Crystals of space group Cm that contain sulfur: calculated maximum zone-centre phonon frequency without LO shift and density

Using UPET with PET-OMat-S, we computed the maximum zone-centre phonon frequency without LO shift and density of 10 crystals of space group Cm that contain sulfur, and the table reports the results. Unlike the other columns, the mean atomic mass is fixed by the formula and was not calculated.

```
crystal,mean atomic mass (u),"max. phonon at Γ, no LO shift (cm⁻¹)",density (g/cm³)
LaTa2AlS8,65.36,475.73,4.49
Al4TeSe2S,53.19,433.13,3.51
SrSiGe2S5,46.81,399.83,3.39
Ti2FeSeS3,46.68,361.56,4.86
MgCu5S6,44.53,349.43,4.00
Ga4TeSe2S,74.56,325.63,4.86
Zn4Pb4SeS7,87.11,322.87,5.78
In4TeSe2S,97.11,284.35,5.39
Zn3PbTe2SeS,96.20,277.44,5.66
MgPb4SeS4,106.03,230.77,6.81
```

In general, the maximum zone-centre phonon frequency without LO shift is lower where the density is higher, with some exceptions. An example that departs from the trend is LaTa2AlS8. Its density of 4.49 g/cm³ lies above the 3.39 g/cm³ of SrSiGe2S5, yet its maximum zone-centre phonon frequency without LO shift is higher: 475.73 cm⁻¹ against 399.83 cm⁻¹.